### Crystals of space group F-43m that contain selenium compared by density and band gap

The table below lists the density and band gap of 7 crystals of space group F-43m that contain selenium, as calculated with r2SCAN in VASP.

| crystal | density (g/cm³) | band gap (eV) |
|---|---|---|
| Mg2SeS | 2.72 | 3.48 |
| LiIn5Se8 | 5.51 | 0.28 |
| MgIn4CdSe8 | 5.52 | 1.06 |
| Cd2TeSe | 5.59 | 0.70 |
| In5AgSe8 | 5.86 | 0.00 |
| Ta4InTe4Se4 | 8.03 | 0.00 |
| Ta4FeTe4Se4 | 8.15 | 0.00 |

Looking down the column for density, we find the highest value for Ta4FeTe4Se4 (8.15 g/cm³) and the lowest for Mg2SeS (2.72 g/cm³). Crystals with a higher density mostly have a smaller band gap. An exception is MgIn4CdSe8: its density is higher than that of LiIn5Se8 (5.52 g/cm³ against 5.51 g/cm³), yet its band gap is larger (1.06 eV against 0.28 eV). If we separate the 3 crystals that contain tellurium from the rest, we find a mean density of 7.26 g/cm³ for them and of 4.90 g/cm³ for the others.